## Computed band gaps across a set of crystals that contain iodine

This table reports the band gaps of 10 crystals that contain iodine, calculated with r2SCAN using VASP 6.6.1. The geometries used here come from an earlier relaxation with PBEsol. The mean atomic mass is not a calculated result but follows directly from the chemical formula.

| crystal | band gap (eV) | mean atomic mass (u) |
|---|---|---|
| Zn2AsI (P3m1) | 0.000 | 83.15 |
| Cs2GeSnI6 (P4/m) | 0.274 | 121.86 |
| TlAsI4 (Cmmm) | 0.478 | 131.15 |
| NaI (rock salt) | 4.537 | 74.95 |
| Ba2PI (R-3m) | 1.447 | 108.13 |
| Hg2BiI (P3m1) | 0.000 | 184.26 |
| Na4I3F (Pm-3m) | 4.561 | 61.46 |
| TlPI4 (Cmmm) | 0.273 | 123.83 |
| HgTe2I (Pmma) | 0.000 | 145.67 |
| TaNbI8 (P422) | 0.000 | 128.91 |

Moving to entries with a higher mean atomic mass, one usually finds that the band gap is smaller. One deviation concerns TlAsI4 and Zn2AsI, where the mean atomic mass is higher for TlAsI4 (131.15 u, compared with 83.15 u for Zn2AsI) but the band gap of TlAsI4 (0.478 eV) is larger than that of Zn2AsI (0.000 eV).